For 13 crystals that contain oxygen, band gaps were calculated with r2SCAN in VASP 6.6.1 and are given in the table. Relaxation of the structures had been done with PBE, ahead of the calculations listed here. Mean atomic masses were taken from the formulas and were not a result of the calculations.

<table>
<tr><th>crystal</th><th>structure</th><th>band gap (eV)</th><th>mean atomic mass (u)</th></tr>
<tr><td>BaTi3O6</td><td>P4/mmm</td><td>0.000</td><td>37.69</td></tr>
<tr><td>ReWO6</td><td>P4/mmm</td><td>0.000</td><td>58.26</td></tr>
<tr><td>FeAsO4</td><td>Cmcm</td><td>0.572</td><td>32.46</td></tr>
<tr><td>Zn5Cd3O8</td><td>Pm</td><td>0.583</td><td>49.51</td></tr>
<tr><td>ZnO</td><td>Pm-3n</td><td>1.350</td><td>40.69</td></tr>
<tr><td>NbFePb2O6</td><td>Pmm2</td><td>1.406</td><td>65.91</td></tr>
<tr><td>BaSrHfPbO6</td><td>Pmm2</td><td>1.759</td><td>70.66</td></tr>
<tr><td>GaInO3</td><td>R-3c</td><td>1.821</td><td>46.51</td></tr>
<tr><td>MgZnCd2Sn4O12</td><td>R3</td><td>1.922</td><td>49.07</td></tr>
<tr><td>CaZr2PbO6</td><td>P4/mmm</td><td>3.255</td><td>52.57</td></tr>
<tr><td>LuScO3</td><td>R-3c</td><td>4.055</td><td>53.58</td></tr>
<tr><td>MgZnAl4O8</td><td>F-43m</td><td>5.007</td><td>23.26</td></tr>
<tr><td>YScSi2O7</td><td>C2</td><td>5.200</td><td>27.46</td></tr>
</table>

The data gave no sign of a clear link between band gap and mean atomic mass.